For 6 crystals of the CdI2 type, we calculated the density of states near the Fermi level, Fermi velocity, degree of spin polarisation near the Fermi level and maximum atomic spin moment with LDA in GPAW, and the results are gathered in the table below. Before these calculations, the structures were relaxed with a different method, PBEsol.

| crystal | DOS within 0.2 eV of the Fermi level (states/eV per atom) | mean Fermi velocity (×10⁵ m/s) | degree of spin polarisation (%) | max. spin moment of an atom (μB) |
|---|---|---|---|---|
| Co2Pt | 0.86 | 4.02 | 57.4 | 1.74 |
| Co2Cu | 0.87 | 3.27 | 60.4 | 1.55 |
| Fe2Ni | 1.37 | 2.45 | 10.1 | 2.23 |
| Co2Ni | 0.96 | 3.28 | 64.6 | 1.59 |
| Co2Pd | 0.86 | 3.76 | 58.5 | 1.74 |
| Ni2Pd | 1.74 | 2.50 | 75.5 | 0.72 |

There is a general tendency for the maximum atomic spin moment to be smaller in crystals whose degree of spin polarisation near the Fermi level is higher. Compare Co2Ni with Co2Cu. Although the degree of spin polarisation near the Fermi level of Co2Ni (64.6 %) is higher than that of Co2Cu (60.4 %), the maximum atomic spin moment of Co2Ni (1.59 μB) is larger than that of Co2Cu (1.55 μB).